**Elastic constant C33 and elastic constant C13 of crystals of two elements**

The table below lists the elastic constant C33 and elastic constant C13 of 19 crystals of two elements, as calculated with PET-OMAD-S+D3(BJ) in UPET.

```
crystal  structure  C33 (GPa)  C13 (GPa)
MgCl2         R-3m      26.85      10.88
MgCl2    CdI2 type      41.25      12.66
InSb      wurtzite      77.15      25.54
AlSb      wurtzite     103.87      29.59
Sb2S3         R-3m      60.42      34.75
InAs      wurtzite     105.88      35.16
Sb2Se3        R-3m      68.51      38.47
CdSe      wurtzite      86.61      42.32
AlP       wurtzite     165.56      47.03
HfO2      P4_2/nmc     321.29      64.44
ZrO2      P4_2/nmc     321.98      67.28
Sn3N4       P6_3/m     253.44      72.46
InN       wurtzite     220.36      95.97
SnO2      P4_2/mnm     398.96     143.41
SnO2        rutile     399.13     143.71
TiO2        rutile     483.59     161.66
TiO2      P4_2/mnm     483.21     161.85
GeO2      P4_2/mnm     541.16     165.75
GeO2        rutile     540.28     166.42
```

Across the table, crystals with a higher elastic constant C33 mostly have a higher elastic constant C13 as well, although the link is not strict. A counterexample appears with AlSb and Sb2Se3: with 103.87 GPa against 68.51 GPa, AlSb has the higher elastic constant C33, and still its elastic constant C13 is lower, at 29.59 GPa compared with 38.47 GPa.